Crystals that contain magnesium: calculated effective hole mass and effective electron mass

Calculations with r2SCAN+rVV10 in the unnamed plane-wave code have given us the effective hole mass and effective electron mass of 8 crystals that contain magnesium, which are set out in the table below. We took the crystal structures as relaxed earlier with PBEsol. The mean atomic mass in the table is not a result of the calculations but follows directly from the formula.

| crystal | structure | hole mass (mₑ) | mean atomic mass (u) | electron mass (mₑ) |
|---|---|---|---|---|
| Mg6SnO7 | R-3m | 1.11 | 27 | 0.651 |
| Mg2ZnHgS4 | Cm | 0.79 | 55 | 0.406 |
| Mg4ZnO5 | C2/m | 1.24 | 24 | 0.345 |
| MgCoO2 | Pmn2_1 | 3.44 | 29 | 0.323 |
| Mg2Cd2TeSeS2 | Cmm2 | 0.41 | 68 | 0.203 |
| Mg4Cd4Te3SeS4 | Imm2 | 0.41 | 71 | 0.199 |
| Mg4Cd4TeSe3S4 | Imm2 | 0.45 | 65 | 0.198 |
| MgCdSeS | Pmm2 | 0.45 | 62 | 0.197 |

The largest effective electron mass in the table belongs to Mg6SnO7 (0.651 mₑ), and the smallest to MgCdSeS (0.197 mₑ). As the mean atomic mass becomes higher, the effective electron mass generally becomes smaller, though a few crystals may depart from this pattern. This tendency does not hold everywhere. Mg2Cd2TeSeS2 has a higher mean atomic mass than MgCdSeS (68 u against 62 u), yet its effective electron mass of 0.203 mₑ is larger than the 0.197 mₑ of MgCdSeS. Taking the mean effective electron mass separately, we obtain 0.199 mₑ for the 4 crystals that contain selenium and 0.431 mₑ for all others.